# Results for crystals that contain potassium, band gap, volume per atom and effective electron mass

The table below lists band gap, volume per atom and effective electron mass for 9 crystals that contain potassium, all calculated with r2SCAN in VASP.

| crystal | structure | band gap (eV) | volume per atom (Å³) | electron mass (mₑ) |
|---|---|---|---|---|
| K2SrC2O6 | R-3m | 4.5 | 14.934 | 0.686 |
| KMnH3 | cubic perovskite | 2.2 | 12.251 | 1.393 |
| K2SnF6 | Fm-3m | 6.5 | 16.466 | 0.699 |
| K2NaSb | P6_3mc | 0.7 | 38.930 | 0.137 |
| K2BrClO6 | R3m | 4.8 | 16.436 | 0.920 |
| KNiPS4 | P4_2/mnm | 1.2 | 26.514 | 1.041 |
| K3P | Fm-3m | 1.4 | 30.800 | 0.201 |
| K3NaSe2O8 | P-3m1 | 4.6 | 15.773 | 0.570 |
| CsKPtC2 | P2/c | 1.2 | 26.515 | 0.348 |

There is a tendency for effective electron mass and volume per atom to move in opposite directions: where the effective electron mass is larger, the volume per atom is usually smaller. KNiPS4 goes against this: its effective electron mass is larger than that of K2SrC2O6 (1.041 mₑ against 0.686 mₑ), yet its volume per atom is larger, 26.514 Å³ against 14.934 Å³. The largest volume per atom in the table belongs to K2NaSb at 38.930 Å³, and the smallest to KMnH3 at 12.251 Å³. For the 3 entries that contain oxygen, the mean volume per atom comes to 15.714 Å³. The remaining crystals average 25.246 Å³. Some of the crystals listed exist only on paper, and calculations of this kind do not settle whether all of them can be made.